None of the numbers in this table were measured. They are the Debye temperature, longitudinal speed of sound and mean nearest-neighbour distance of 18 crystals that contain tellurium, computed with SevenNet-l3i5 in SevenNet 0.13.0.

```
crystal              elastic Debye temperature (K)  longitudinal speed of sound (km/s)  mean nearest-neighbour distance (Å)
Pb4TeSe3 (Cmmm)                             170.93                                 3.0                               3.1210
Th4AsP3Te4 (I-42m)                          180.15                                 3.5                               3.0304
CdGe2Te3 (P-3m1)                            188.69                                 3.3                               3.0140
MnCdTe2 (P4/mmm)                            204.99                                 3.5                               2.9948
Gd2TeSe (R-3m)                              185.02                                 3.4                               2.9741
Hg4TeSe3 (Cmmm)                             141.13                                 2.8                               2.9199
Zn2Cd3Te5 (R3m)                             167.29                                 3.2                               2.7706
Hg3TeSe2 (Imm2)                             131.93                                 2.7                               2.7439
ZnGaInTe4 (I-4)                             172.37                                 3.0                               2.7070
ZnCdHg4Te3Se3 (Cm)                          138.18                                 2.8                               2.7066
CrCoTe2 (P-3m1)                             248.60                                 4.0                               2.6955
Cd3HgTe2S2 (Cm)                             154.60                                 3.1                               2.6575
CdCu2GeTe4 (Ama2)                           177.77                                 3.4                               2.6418
Mg5TeSe2S2 (Imm2)                           273.22                                 4.8                               2.5378
In2TeO2 (I4/mmm)                            193.15                                 3.6                               2.4256
Al3Ga5Te2Se2S4 (P1)                         201.63                                 3.4                               2.3790
SiTeS (I2_12_12_1)                          197.39                                 3.1                               2.2910
MgTeH2O5 (C2/c)                             357.65                                 4.4                               1.5715
```

Of all the crystals in the table, Mg5TeSe2S2 has the highest longitudinal speed of sound, at 4.8 km/s, and Hg3TeSe2 has the lowest, at 2.7 km/s. Crystals with a higher Debye temperature tend to have a higher longitudinal speed of sound as well. One exception is SiTeS. Its Debye temperature of 197.39 K is higher than the 177.77 K of CdCu2GeTe4, but its longitudinal speed of sound, at 3.1 km/s, is lower than that of CdCu2GeTe4, at 3.4 km/s. The tendency does not hold for Al3Ga5Te2Se2S4 and Th4AsP3Te4 either. Here Al3Ga5Te2Se2S4 is the crystal with the higher Debye temperature, 201.63 K as opposed to 180.15 K, while its longitudinal speed of sound (3.4 km/s) is lower than that of Th4AsP3Te4 (3.5 km/s). One limitation applies throughout: calculations like these do not establish that each crystal can be made, and some are purely hypothetical.